Values for density and mean nearest-neighbour distance of 11 crystals that contain ruthenium come from PET-OMat-S calculations run in UPET. Mean atomic masses are from the formulas, not from the runs.

| crystal | density (g/cm³) | mean nearest-neighbour distance (Å) | mean atomic mass (u) |
|---|---|---|---|
| TiRuO4 (Cmmm) | 5.5 | 1.98 | 35.5 |
| FeRuSb2O6 (C2/m) | 6.2 | 2.01 | 49.6 |
| CrRuCN (P-6m2) | 8.2 | 2.05 | 44.8 |
| Sr2ZrRuO6 (P4/mmm) | 5.7 | 2.18 | 46.4 |
| NiRuSiSn (Pmn2_1) | 8.0 | 2.42 | 76.6 |
| HfTaRu4Si4 (P4/mmm) | 9.5 | 2.47 | 87.6 |
| Al3PtRu2 (P4/mmm) | 9.6 | 2.59 | 79.7 |
| CoRu3 (Imm2) | 11.5 | 2.59 | 90.5 |
| TaCoNiRu (F-43m) | 12.2 | 2.61 | 99.9 |
| RuMo (C2) | 11.0 | 2.65 | 98.5 |
| Rh2Ru (CdI2 type) | 12.2 | 2.67 | 102.3 |

At 2.67 Å, the mean nearest-neighbour distance of Rh2Ru is the largest here. The mean nearest-neighbour distance of TiRuO4, 1.98 Å, is the smallest. A larger mean nearest-neighbour distance usually goes with a higher mean atomic mass. CrRuCN breaks the pattern relative to FeRuSb2O6, with a larger mean nearest-neighbour distance (2.05 Å vs 2.01 Å) but a lower mean atomic mass (44.8 u vs 49.6 u).